## Computed distance to the site's neighbours and maximum gap near the Fermi level for point defects in crystals that contain gallium

This table lists 9 point defects in crystals that contain gallium. For each one it gives the distance to the site's neighbours and maximum gap near the Fermi level. All values were calculated with PBEsol in VASP.

| crystal | crystal structure | defect | mean distance to neighbours (Å) | max. gap near the Fermi level (eV) |
|---|---|---|---|---|
| Sc2GaInO6 | R3 | Al-doped, cell of 40 atoms | 1.959 | 3.34 |
| Ga2O3 | R-3c | 25% Zr | 2.134 | 2.41 |
| InGaZnO4 | R3m | Sc-doped, cell of 28 atoms | 2.142 | 1.48 |
| Al2GaP3 | P3m1 | Hg-doped, cell of 24 atoms | 2.502 | 1.11 |
| Ga2InN3 | I-4m2 | 16.7% C, +2% biaxial strain in the (001) plane | 1.986 | 0.70 |
| GaP | zinc blende | 25% Ge | 2.415 | 0.69 |
| AlGaAg2O4 | P-3m1 | Sn-doped, cell of 32 atoms | 2.065 | 0.60 |
| AlGaAg2Se4 | I-4 | Hg-doped, cell of 32 atoms | 2.626 | 0.57 |
| GaIn3P4 | P-43m | 12.5% Te | 2.807 | 0.40 |

Which crystal has the largest distance to the site's neighbours? That's GaIn3P4 with 12.5% Te, at 2.807 Å. The smallest belongs to Al-doped Sc2GaInO6, at 1.959 Å. The maximum gap near the Fermi level and the distance to the site's neighbours mostly pull in opposite directions. The crystals with the larger maximum gap near the Fermi level tend to have the smaller distance to the site's neighbours.

The trend isn't perfect. Compare Hg-doped Al2GaP3 with Sn-doped AlGaAg2O4. Maximum gap near the Fermi level: 1.11 eV and 0.60 eV. Distance to the site's neighbours: 2.502 Å and 2.065 Å. So Hg-doped Al2GaP3 has the larger maximum gap near the Fermi level, but its distance to the site's neighbours is larger. Another exception is Ga2O3 with 25% Zr and Ga2InN3 with 16.7% C. Of the two, Ga2O3 with 25% Zr has the larger maximum gap near the Fermi level, 2.41 eV to 0.70 eV. Yet the distance to the site's neighbours of Ga2O3 with 25% Zr is larger, 2.134 Å to 1.986 Å. Average the distance to the site's neighbours over the 3 crystals that contain phosphorus. You get 2.575 Å. Over the rest, 2.152 Å.